# A table of crystals that contain tungsten with their formation energies

Let us work through a set of 8 crystals that contain tungsten. Their formation energies were calculated with SIESTA 5.4.2 at the PBE level and are listed below. Unlike the other columns, the mean atomic mass was not calculated with the method above but worked out from the formula.

```
crystal  structure  formation energy (eV/atom)  mean atomic mass (u)
TaW12Mo        P-1                     -0.0377                177.36
WSi2        P6_422                     -0.2671                 80.00
W3MoSi8       Cmmm                     -0.3752                 72.68
Hf2W5N7       C2/m                     -0.6117                 98.16
GaW4S8       F-43m                     -0.6909                 81.66
W2F5        P4/mmm                     -1.3359                 66.10
WO2         P2_1/c                     -1.6380                 71.95
HfWO4       Pmn2_1                     -2.5783                 71.05
```

There is a clear tendency here: where the formation energy is higher, the mean atomic mass is usually higher too. Compare WSi2 and Hf2W5N7. WSi2 has the higher formation energy, -0.2671 eV/atom against -0.6117 eV/atom. But its mean atomic mass, 80.00 u, is lower than the 98.16 u of Hf2W5N7. A further exception is found with W3MoSi8 and GaW4S8. Of the two, W3MoSi8 has the higher formation energy, -0.3752 eV/atom compared with -0.6909 eV/atom for GaW4S8, but its mean atomic mass is lower, at 72.68 u against 81.66 u. If we sort by formation energy, TaW12Mo comes out on top with -0.0377 eV/atom and HfWO4 ends up last with -2.5783 eV/atom.